This table gathers mean nearest-neighbour distance and density of states near the Fermi level for 8 films with (010) faces. All of them came from LDA calculations run in GPAW 26.7.0.

| crystal | crystal structure | film | mean nearest-neighbour distance (Å) | DOS within 0.2 eV of the Fermi level (states/eV per atom) |
|---|---|---|---|---|
| HfTiGe2(010) | Amm2 | 3.8 Å | 2.645 | 1.14 |
| ScCoSi(010) | Pnma | 3.9 Å | 2.265 | 0.93 |
| TaVF(010) | Cm | 7.6 Å | 2.087 | 0.66 |
| W3Si4Ge2(010) | C2/m | 4.6 Å | 2.524 | 0.61 |
| Ti2Si2GeC(010) | – | 8 Å, C at the surface | 2.333 | 0.53 |
| TiTaAl4(010) | Amm2 | 7.7 Å | 2.708 | 0.50 |
| NiPtGe2(010) | Pmc2_1 | 11.9 Å | 2.368 | 0.50 |
| NiPdSiGe(010) | Pmn2_1 | 16.6 Å | 2.337 | 0.39 |

Among these crystals, HfTiGe2(010) had the highest density of states near the Fermi level, at 1.14 states/eV per atom, and NiPdSiGe(010) the lowest, at 0.39 states/eV per atom. In this table, the density of states near the Fermi level and the mean nearest-neighbour distance showed no clear relation to each other.